Calculated values of band gap and surface energy across films that contain aluminium

What follows is a table of band gap and surface energy for 6 films that contain aluminium, computed with GPAW 26.7.0 at the LDA level.

<table>
<tr><th>crystal</th><th>crystal structure</th><th>film</th><th>band gap (eV)</th><th>surface energy (J/m²)</th></tr>
<tr><td>Ga3AlAs4(010)</td><td>Cm</td><td>9.9 Å</td><td>1.25</td><td>0.736</td></tr>
<tr><td>NbAlN2(11-20)</td><td>R-3m</td><td>4.3 Å</td><td>0.00</td><td>3.170</td></tr>
<tr><td>SrAlAg2Sb(100)</td><td>I4mm</td><td>4.4 Å</td><td>0.00</td><td>0.911</td></tr>
<tr><td>Al8Co3(100)</td><td>C2/m</td><td>8.1 Å</td><td>0.00</td><td>1.065</td></tr>
<tr><td>AlCoNiAs(010)</td><td>Pmc2_1</td><td>5.7 Å</td><td>0.00</td><td>2.436</td></tr>
<tr><td>AlNi(10-11)</td><td>P6/mmm</td><td>7.6 Å</td><td>0.00</td><td>2.637</td></tr>
</table>

Of all entries, NbAlN2(11-20) has the highest surface energy, at 3.170 J/m², while Ga3AlAs4(010) has the lowest surface energy, at 0.736 J/m². In general, the band gap runs against the surface energy: where the surface energy is higher, the band gap is usually smaller.